# Results for films that contain antimony: surface energy and density of states near the Fermi level

This table gives calculated values of the surface energy and density of states near the Fermi level for 16 films that contain antimony. All values come from PBE calculations run in GPAW.

```
crystal          crystal structure    film  surface energy (J/m²)  DOS within 0.2 eV of the Fermi level (states/eV per atom)
LuZrSb(100)                 I4/mmm   4.3 Å                  1.308                                                      1.532
CoSbS(100)                  Pmn2_1   7.3 Å                  1.036                                                      0.773
FeSb2(010)                    Pnnm  16.3 Å                  0.928                                                      0.832
ZnInNiSb(11-20)               P3m1   8.5 Å                  0.764                                                      0.627
LaPd2Sb2(100)               P4/nmm   7.1 Å                  0.758                                                      0.567
TiMnSb2(11-20)               P-3m1   4.0 Å                  0.721                                                      0.531
NiPdBiSb(11-20)               P3m1   8.3 Å                  0.713                                                      0.633
BaPtSb(11-20)                P-6m2   9.2 Å                  0.668                                                      0.836
WMoSb2(11-20)                P-6m2   5.4 Å                  0.663                                                      0.625
InCuAuSb(11-20)               P3m1   6.5 Å                  0.658                                                      0.550
AlNi2Sb(110)                  Pmm2   9.6 Å                  0.591                                                      0.455
SrCu2Sb2(100)               P4/nmm   9.2 Å                  0.575                                                      0.408
CdAuSb(110)           half-Heusler   4.7 Å                  0.450                                                      0.271
AlSb(100)                    I-4m2  13.7 Å                  0.440                                                      0.405
In2SbAs(11-20)                R-3m   8.3 Å                  0.404                                                      0.567
AuSbTe2(11-20)                 R3m   8.3 Å                  0.274                                                      0.570
```

- In most cases, the crystals whose surface energy is higher are also those whose density of states near the Fermi level is higher.
- One exception is AlNi2Sb(110), whose surface energy of 0.591 J/m² is higher than the 0.274 J/m² of AuSbTe2(11-20), whilst its density of states near the Fermi level, 0.455 states/eV per atom, is lower than 0.570 states/eV per atom.
- The tendency is broken once more by ZnInNiSb(11-20) and BaPtSb(11-20). Although the surface energy of ZnInNiSb(11-20) is higher (0.764 J/m² against 0.668 J/m²), the density of states near the Fermi level of ZnInNiSb(11-20) is lower, with 0.627 states/eV per atom against 0.836 states/eV per atom.
- The highest density of states near the Fermi level in the table belongs to LuZrSb(100) and the lowest density of states near the Fermi level to CdAuSb(110).